What you see in the table are the mean nearest-neighbour distance, ionisation energy, surface energy and minimum direct gap of 14 films that contain arsenic, calculated with r2SCAN using the unnamed plane-wave code.

| crystal | crystal structure | film | mean nearest-neighbour distance (Å) | ionisation energy (eV) | surface energy (J/m²) | minimum direct gap (eV) |
|---|---|---|---|---|---|---|
| BAs(110) | zinc blende | 11.8 Å | 2.043 | 5.31 | 1.6 | 1.5 |
| Ga5AsP3N(100) | Imm2 | 7.5 Å | 2.220 | 5.16 | 0.8 | 0.8 |
| In2BAs3(100) | Imm2 | 9.8 Å | 2.262 | 5.04 | 0.4 | 1.1 |
| Ag3AsS4(100) | Pmn2_1 | 11.6 Å | 2.300 | 5.90 | 0.3 | 1.4 |
| Al6SbAs3P2(010) | Cm | 6.1 Å | 2.381 | 5.53 | 0.8 | 1.5 |
| Al6As5P(010) | Cm | 12.1 Å | 2.407 | 5.67 | 0.9 | 1.9 |
| AlGa2As3(100) | Imm2 | 6.0 Å | 2.438 | 5.39 | 0.8 | 1.1 |
| AlGa2SbAs2(11-20) | P3m1 | 10.3 Å | 2.473 | 5.09 | 0.6 | 1.2 |
| GaIn4As5(010) | Imm2 | 10.8 Å | 2.567 | 5.10 | 0.6 | 0.9 |
| Sr2ZnAsP(110) | Cmc2_1 | 16.3 Å | 2.654 | 2.75 | 0.9 | 1.0 |
| In2SbAs(110) | I-42d | 13.4 Å | 2.685 | 4.91 | 0.5 | 0.8 |
| SrMg2As2(10-11) | P-3m1 | 10.1 Å | 2.739 | 3.96 | 0.6 | 2.0 |
| Y4ScAs5(100) | I4/m | 9.0 Å | 2.759 | 4.15 | 1.0 | 0.6 |
| BaCd2As2(10-11) | P-3m1 | 10.4 Å | 2.791 | 4.57 | 0.7 | 0.7 |

The ionisation energy and the mean nearest-neighbour distance mostly pull in opposite directions here. Where the ionisation energy is higher, the mean nearest-neighbour distance is usually smaller. Not every pair fits. For Al6As5P(010) the ionisation energy is 5.67 eV and for Ga5AsP3N(100) it is 5.16 eV, so Al6As5P(010) is ahead there. Its mean nearest-neighbour distance, however, is larger: 2.407 Å for Al6As5P(010), 2.220 Å for Ga5AsP3N(100). The ionisation energy spans from 2.75 eV for Sr2ZnAsP(110) up to 5.90 eV for Ag3AsS4(100).